# Shear modulus and minimum optical phonon frequency of crystals of space group Cm

The table gives calculated shear modulus and minimum optical phonon frequency for 12 crystals of space group Cm. The calculations were done in LAMMPS at the Stillinger-Weber level.

```
crystal,shear modulus (GPa),min. optical phonon at Γ (cm⁻¹)
Zn4TeS3,33.50,83
ZnCdHgS3,26.81,81
Zn2CdHgS4,33.08,75
Zn4Te2SeS,33.03,73
Zn5Te3Se2,29.78,70
Cd5HgTe3Se3,22.61,57
Cd6TeSe5,28.59,55
Hg3SeS2,22.22,48
Zn4Cd4Te7S,22.78,46
ZnHg3Te4,15.86,40
Zn3Cd5Te8,20.37,37
Zn5Cd5Te8S2,22.79,33
```

The shear modulus ranges from 15.86 GPa for ZnHg3Te4 up to 33.50 GPa for Zn4TeS3. Most of the time, the crystals whose minimum optical phonon frequency is higher are also the ones whose shear modulus is higher. One case that goes against this is Hg3SeS2 compared with Zn5Cd5Te8S2. With a minimum optical phonon frequency of 48 cm⁻¹ against 33 cm⁻¹, Hg3SeS2 has the higher minimum optical phonon frequency, but its shear modulus of 22.22 GPa is lower than the 22.79 GPa of Zn5Cd5Te8S2. Keep in mind that these calculations cannot show whether every one of these crystals can be made. Some are only known on paper.